Calculations with r2SCAN, run in VASP, supplied the band gap, formation energy and mean nearest-neighbour distance of the 12 crystals that contain indium collected in the table below.

```
crystal	structure	band gap (eV)	formation energy (eV/atom)	mean nearest-neighbour distance (Å)
Mg3ScAl3In2O12	Cm	3.75	-2.944	1.93
Al3InO6	Pm	2.36	-2.716	1.83
GaInO3	cubic perovskite	0.00	-1.332	2.06
In6Br5Cl	C2/m	1.32	-0.817	3.37
In2TeO	R-3m	0.00	-0.514	2.68
AlInSbP	R3m	0.51	-0.345	2.49
Ga2In2Te3Se	Fmm2	0.47	-0.295	2.86
Al3GaIn2Sb6	Cm	0.80	-0.236	2.69
Li2In5Ag	I4/mmm	0.00	-0.195	3.11
AlGaInBiSb4	Ama2	0.00	-0.046	2.76
InSb	C2/m	0.00	0.136	3.22
InRuPb	Imma	0.00	0.169	2.80
```

The formation energy spans a range from -2.944 eV/atom for Mg3ScAl3In2O12 up to 0.169 eV/atom for InRuPb. As a rule, crystals with a larger band gap here have a lower formation energy, though the pattern is not without exceptions.

Al3GaIn2Sb6 and GaInO3 go against the tendency: Al3GaIn2Sb6 has the larger band gap of the two (0.80 eV against 0.00 eV), while its formation energy is higher (-0.236 eV/atom against -1.332 eV/atom). Averaged over the 4 crystals that contain oxygen, the formation energy comes to -1.877 eV/atom. The remaining crystals average -0.204 eV/atom.